For 8 crystals that contain strontium, the minimum optical phonon frequency, maximum zone-centre phonon frequency without LO shift and Poisson's ratio given below were calculated with PBEsol using VASP.

```
crystal             min. optical phonon at Γ (cm⁻¹)  max. phonon at Γ, no LO shift (cm⁻¹)  Poisson's ratio
SrMgFeH6 (F-43m)                                135                                  1755           0.3424
SrAs (P-62m)                                     88                                   229           0.2556
Sr2HfSnO6 (C2/m)                                 74                                   785           0.2868
SrAgTeF (P4/nmm)                                 55                                   253           0.3101
SrAl2P2 (P6_3/mmc)                               52                                   432           0.2292
Sr2Pb (Pnma)                                     40                                   132           0.2634
Sr3V2O8 (R-3m)                                  -78                                   891           0.3237
Sr2TaGaO6 (Fm-3m)                              -111                                   860           0.2677
```

The Poisson's ratio ranges from 0.2292 for SrAl2P2 to 0.3424 for SrMgFeH6. Comparing any two crystals, the one with the higher maximum zone-centre phonon frequency without LO shift usually has the higher Poisson's ratio too. SrAl2P2 and Sr2Pb go against this tendency: SrAl2P2 has the higher maximum zone-centre phonon frequency without LO shift (432 cm⁻¹ against 132 cm⁻¹), yet its Poisson's ratio, 0.2292, is lower than that of Sr2Pb, 0.2634. Sr2TaGaO6 and SrAgTeF form a further exception: Sr2TaGaO6 has the higher maximum zone-centre phonon frequency without LO shift (860 cm⁻¹ against 253 cm⁻¹), yet its Poisson's ratio of 0.2677 is lower than the 0.3101 of SrAgTeF. Some frequencies in this table are negative. A negative entry marks an imaginary frequency, so the structure is not stable as given.